Mean nearest-neighbour distance, formation energy and density for a set of crystals that contain niobium

This table summarizes mean nearest-neighbour distance, formation energy and density of 10 crystals that contain niobium, as computed at the PBEsol level with Quantum ESPRESSO 7.5.

| crystal | mean nearest-neighbour distance (Å) | formation energy (eV/atom) | density (g/cm³) |
|---|---|---|---|
| NbAl2 (Fddd) | 2.732 | -0.023 | 4.8 |
| Sr2ScNbO6 (Amm2) | 2.090 | -3.177 | 5.1 |
| NbPS (Immm) | 2.449 | -0.959 | 5.5 |
| Ti2Nb2PdSi3 (Pmmm) | 2.606 | -0.550 | 6.6 |
| NbV2N3 (P-62m) | 1.950 | -1.252 | 6.6 |
| TiNbSe4 (R-3m) | 2.582 | -0.641 | 6.7 |
| NbO (Pm-3m) | 2.095 | -2.131 | 7.4 |
| TiNb6N7 (R-3m) | 2.171 | -1.312 | 8.1 |
| Zr2HfNb2N5 (Immm) | 2.215 | -1.663 | 9.2 |
| NbAl2Ir (I-4m2) | 2.720 | -0.461 | 9.3 |

A higher formation energy mostly goes with a larger mean nearest-neighbour distance, though not in every case. An exception is NbV2N3, whose formation energy of -1.252 eV/atom exceeds that of NbO (-2.131 eV/atom), yet whose mean nearest-neighbour distance (1.950 Å) is smaller than that of NbO (2.095 Å).